**Crystals that contain yttrium: formation energy, density and maximum zone-centre phonon frequency without LO shift**

The table lists the formation energy, density and maximum zone-centre phonon frequency without LO shift of 13 crystals that contain yttrium, all calculated with PBEsol in VASP.

\begin{tabular}{lrrr}
\hline
crystal & formation energy (eV/atom) & density (g/cm³) & max. phonon at Γ, no LO shift (cm⁻¹) \\
\hline
YScSi2O7 (C2) & -3.3088 & 3.76 & 1053 \\
LiYO2 (P6\_3/mmc) & -2.9246 & 3.58 & 891 \\
YAsO3 (R3m) & -2.4802 & 4.10 & 730 \\
LaYH6O6 (P-6) & -2.0314 & 4.30 & 3660 \\
CaY2Se4 (spinel) & -1.8707 & 4.24 & 222 \\
YInS2 (R3m) & -1.4124 & 4.52 & 265 \\
Y2InN3 (I4/mmm) & -1.2002 & 6.71 & 561 \\
YAl2InN4 (C2/m) & -0.9806 & 6.01 & 637 \\
YBi (rock salt) & -0.9625 & 8.16 & 147 \\
YInN2 (P4/mmm) & -0.8373 & 7.09 & 463 \\
YAg2P2 (I4/mmm) & -0.5048 & 6.82 & 319 \\
YInCu2 (Heusler) & -0.3515 & 7.86 & 192 \\
LuY (CsCl type) & 0.1343 & 7.41 & 128 \\
\hline
\end{tabular}

As the density grows, the formation energy tends to grow with it, though not in every case. Compare YBi and YAg2P2: the density is 8.16 g/cm³ for YBi and 6.82 g/cm³ for YAg2P2, while the formation energy is -0.9625 eV/atom and -0.5048 eV/atom. Against the tendency, the formation energy of YBi is lower. Among the 4 crystals that contain oxygen, the formation energy averages -2.6863 eV/atom. Outside this group the average is -0.8873 eV/atom. No crystal in the table exceeds the formation energy of LuY, and none falls below that of YScSi2O7.